### Crystals of three elements: formation energy, transverse speed of sound and elastic constant C33

Below are 12 crystals of three elements with their formation energy, transverse speed of sound and elastic constant C33, all computed with PET-OMAD-S using UPET.

```
crystal   structure  formation energy (eV/atom)  transverse speed of sound (km/s)  C33 (GPa)
B3SbAs2       I-4m2                      0.1495                              3.97     220.71
Li3MgCd4      P-4m2                     −0.2536                              1.94      52.61
AuPd2Te6      P-31m                     −0.2583                              1.83      87.34
Sn4Se3S5        R3m                     −0.3992                              2.27      76.92
Al3As2P        P3m1                     −0.4710                              3.38     138.30
ZnHgS2         P3m1                     −0.4736                              1.89     123.17
V3B3N8          P-6                     −0.7155                              4.23     272.44
Zr2VC3        P-3m1                     −0.7408                              5.07     439.02
ZrHf2C3      I4/mmm                     −0.9826                              3.74     504.27
Mg4PBr5       P-62m                     −1.2637                              1.78      75.85
TaV5N6        P-62m                     −1.2889                              4.82     650.57
Ti4CN3       P4/mmm                     −1.7350                              5.68     571.54
```

In this table, a higher transverse speed of sound usually comes with a higher elastic constant C33. Not every pair fits. Although the transverse speed of sound of Li3MgCd4 is higher than that of AuPd2Te6 (1.94 km/s, 1.83 km/s), its elastic constant C33, 52.61 GPa, is lower than the 87.34 GPa of AuPd2Te6.